We calculate the distance to the site's neighbours and change in volume per atom of 14 point defects in crystals that contain antimony with SevenNet-l3i5 in SevenNet 0.13.0, and the following table reports the results.

| crystal | crystal structure | defect | mean distance to neighbours (Å) | change in volume (%) |
|---|---|---|---|---|
| CuSbS2 | Pnma | 6.25% I | 2.71 | 1.72 |
| Ga2In3Sb5 | R3m | 16.7% Cd | 2.85 | −0.18 |
| Ga3Sb2As | P3m1 | Zn-doped, cell of 24 atoms | 2.62 | −0.24 |
| ZnSb2O4 | P4_2/mbc | Al-doped, cell of 28 atoms | 1.95 | −4.34 |
| Al4In4SbAs7 | Pm | S-doped, cell of 32 atoms | 2.63 | −0.30 |
| TaRuSb | half-Heusler | W-doped, cell of 24 atoms | 2.72 | 0.39 |
| AlGaSbAs | Pmm2 | 12.5% Fe | 2.57 | −0.54 |
| Ba2LaSbO6 | R-3 | N-doped, cell of 40 atoms | 2.05 | 0.51 |
| Li2PtSb | F-43m | Si-doped, cell of 32 atoms | 2.52 | −2.80 |
| In3SbAsP | P3m1 | Cd-doped, cell of 24 atoms | 2.73 | −0.54 |
| In3Sb2P | P3m1 | 12.5% Ge | 2.67 | −1.69 |
| GaBSb2 | P3m1 | Zn-doped, cell of 72 atoms | 2.63 | 1.23 |
| Na9Sb2P | Immm | Ge-doped, cell of 24 atoms | 3.43 | −0.29 |
| AlIn2Sb3 | P3m1 | 12.5% Ge | 2.73 | −1.35 |

Knowing the change in volume per atom of a crystal in this table tells little about its distance to the site's neighbours. For the change in volume per atom, CuSbS2 with 6.25% I marks the upper end of the table at 1.72 %, and Al-doped ZnSb2O4 marks the lower end at −4.34 %.